The table lists the density and mean nearest-neighbour distance of 19 crystals that contain indium, calculated with rMS-RPBEl in VASP. Mean atomic mass is fixed by the formula and is not a result of the calculations.

```
crystal        structure  density (g/cm³)  mean atomic mass (u)  mean nearest-neighbour distance (Å)
InBN2               P3m1              6.0                 38.41                                 1.72
InIrO4            I4_1md              8.5                 61.84                                 1.97
InNi3N             Pm-3m              8.9                 60.98                                 2.09
InAgO2              R-3m              6.9                 63.67                                 2.12
In2BP3              Imm2              4.5                 55.56                                 2.20
Sc3InN             Pm-3m              4.8                 52.74                                 2.43
Er3InN             Pm-3m              9.4                126.12                                 2.61
Y3InN              Pm-3m              5.8                 79.11                                 2.61
InCu2        cubic Laves              9.1                 80.64                                 2.64
In3AgAs2Se2        P-4m2              5.4                 95.01                                 2.66
InAs            wurtzite              5.4                 94.87                                 2.67
Ga3InBBi5            R3m              7.3                137.97                                 2.68
In4NiPd           P4/mmm              8.3                104.07                                 2.70
In4NiAg           P4/mmm              8.0                104.31                                 2.72
HfInCu2          Heusler             10.9                105.10                                 2.75
ScInCu2          Heusler              7.3                 71.72                                 2.77
AgInTe2            I-42d              5.8                119.47                                 2.80
YInCu2           Heusler              7.6                 82.70                                 2.86
InTe                Pnnm              6.7                121.21                                 2.93
```

Crystals with a larger mean nearest-neighbour distance mostly have a higher mean atomic mass as well. One exception is ScInCu2 compared with Er3InN: a larger mean nearest-neighbour distance (2.77 Å against 2.61 Å), but a lower mean atomic mass (71.72 u against 126.12 u). A further exception: with 2.86 Å against 2.68 Å, YInCu2 has a larger mean nearest-neighbour distance than Ga3InBBi5, yet a lower mean atomic mass (82.70 u against 137.97 u). With 2.67 Å and 2.68 Å, InAs and Ga3InBBi5 are close in mean nearest-neighbour distance, while their mean atomic mass is clearly apart (94.87 u and 137.97 u).